# Calculated effective electron mass, maximum zone-centre phonon frequency without LO shift, minimum optical phonon frequency and bulk modulus for crystals that contain gallium

This table holds effective electron mass, maximum zone-centre phonon frequency without LO shift, minimum optical phonon frequency and bulk modulus of 6 crystals that contain gallium. Each value is an rVV10 result from the unnamed code.

```
crystal            electron mass (mₑ)  max. phonon at Γ, no LO shift (cm⁻¹)  min. optical phonon at Γ (cm⁻¹)  bulk modulus (GPa)
GaInSeS (P-6m2)                  0.07                                300.48                             18.7                30.9
GaInS2 (P6_3mc)                  0.12                                308.06                             20.7                32.5
Ga3InS4 (P3m1)                   0.14                                330.53                             23.2                34.0
GaInSeS2 (Cmc2_1)                0.13                                353.07                             36.4                38.0
GaAsP2Se6 (R3)                   0.24                                423.84                             33.5                23.9
AlGa2B2N5 (Imm2)                 0.46                                966.01                            151.8               223.5
```

Mostly, the minimum optical phonon frequency is higher in crystals whose bulk modulus is higher. GaInS2 and GaAsP2Se6 go against this. GaInS2 has the higher bulk modulus (32.5 GPa against 23.9 GPa), yet its minimum optical phonon frequency is lower: 20.7 cm⁻¹ against 33.5 cm⁻¹. 223.5 GPa for AlGa2B2N5 is the highest bulk modulus listed. The lowest is 23.9 GPa, for GaAsP2Se6. Split the table into the 3 crystals that contain selenium and the rest. The mean bulk modulus is 30.9 GPa in the first group and 96.7 GPa in the second.